For 11 crystals that contain silicon I calculated the Young's modulus, effective hole mass and volume per atom with PBEsol, running the calculations in CP2K 2026.2. The table lists the results.

| crystal | Young's modulus (GPa) | hole mass (mₑ) | volume per atom (Å³) |
|---|---|---|---|
| SiGeSe2S2 (C2) | 37 | 1.0 | 24.599 |
| SiO2 (P4_12_12) | 86 | 1.9 | 14.125 |
| TiSiS4 (I4_1/amd) | 107 | 1.0 | 18.868 |
| HfTiSi2S8 (I-4m2) | 115 | 1.0 | 19.650 |
| TiSiC2 (R3m) | 182 | 1.4 | 11.673 |
| HfPtSi (half-Heusler) | 199 | 0.4 | 18.389 |
| TiSiC2 (P3m1) | 206 | 0.3 | 11.548 |
| TiSiO4 (Cmmm) | 219 | 1.8 | 9.184 |
| Ca2SiGeO6 (Fm-3m) | 334 | 0.9 | 9.992 |
| HfSiO4 (Cmmm) | 342 | 1.6 | 10.084 |
| SiGeO4 (Cmmm) | 379 | 1.3 | 8.830 |

Most crystals with a larger volume per atom come out with a lower Young's modulus. Compare HfTiSi2S8 with SiO2. With 19.650 Å³ against 14.125 Å³, HfTiSi2S8 has a larger volume per atom, yet its Young's modulus of 115 GPa is higher than the 86 GPa of SiO2. Of the crystals in the table, 3 contain sulfur. Their mean Young's modulus is 86 GPa, while the others average 243 GPa. The Young's modulus ranges from 37 GPa for SiGeSe2S2 up to 379 GPa for SiGeO4.